## Crystals of space group P3m1: density and formation energy

Calculated values of density and formation energy follow for 11 crystals of space group P3m1. Method: r2SCAN. Program: the unnamed code. The calculations do not give the mean atomic mass. The formula fixes it.

| crystal | density (g/cm³) | mean atomic mass (u) | formation energy (eV/atom) |
|---|---|---|---|
| Sc4AlGaAs6 | 3.8 | 61 | −0.8956 |
| Al5InPN5 | 3.9 | 29 | −1.0588 |
| In2SbN | 6.5 | 91 | 0.1223 |
| In2AsN | 6.2 | 80 | 0.0143 |
| Mn2CdHgS4 | 4.8 | 69 | −0.7944 |
| AlWAsC | 7.7 | 74 | 0.2692 |
| AlIn3As3N | 5.4 | 76 | −0.2114 |
| HfNb2CN2 | 10.0 | 67 | −1.2019 |
| GaAgTe2 | 6.6 | 108 | −0.1387 |
| Y4AlGaAs6 | 4.2 | 75 | −0.9576 |
| Cd4SeS3 | 4.9 | 78 | −0.8064 |

Sorting by mean atomic mass roughly sorts by formation energy too. A higher mean atomic mass mostly means a higher formation energy. GaAgTe2 and AlWAsC go against this. GaAgTe2 has the higher mean atomic mass (108 u against 74 u), yet its formation energy is lower: −0.1387 eV/atom against 0.2692 eV/atom. AlWAsC has the highest formation energy in the table, at 0.2692 eV/atom. HfNb2CN2 has the lowest, at −1.2019 eV/atom. With 76 u and 75 u, AlIn3As3N and Y4AlGaAs6 match in mean atomic mass. In formation energy they differ, at −0.2114 eV/atom and −0.9576 eV/atom.